## Calculated energy above the bulk, mean nearest-neighbour distance and band gap for sheets that contain nitrogen

Below are the energy above the bulk, mean nearest-neighbour distance and band gap for 11 sheets that contain nitrogen. All values were calculated with PBE+D3(BJ) using GPAW 26.7.0.

```
crystal             form  energy above the bulk (J/m²)  mean nearest-neighbour distance (Å)  band gap (eV)
ZrSnN2Cl2   single layer                         0.257                               2.3122          1.407
Zn2NCl          3 layers                         0.391                               2.0540          0.000
ZrTiI2N2    single layer                         0.304                               2.3378          0.532
TiIN        single layer                         0.325                               2.2751          0.000
ZrHfN2Cl2       2 layers                         0.289                               2.3227          2.040
Ta2PdBr3N3  single layer                         0.394                               2.1444          0.856
NbBrN       single layer                         0.534                               2.2800          0.000
In2NCl      single layer                         0.338                               2.1985          1.016
TiBrN       single layer                         0.285                               2.2022          0.622
HfNCl       single layer                         0.243                               2.2869          2.173
B4PN3       single layer                         0.283                               1.5135          3.097
```

A higher energy above the bulk mostly goes with a smaller band gap in this table. Compare Ta2PdBr3N3 with TiIN. The energy above the bulk of Ta2PdBr3N3 is higher (0.394 J/m² against 0.325 J/m²), while its band gap is larger (0.856 eV against 0.000 eV). The 3 crystals that contain titanium have a mean band gap of 0.385 eV. For the others, the mean is 1.324 eV.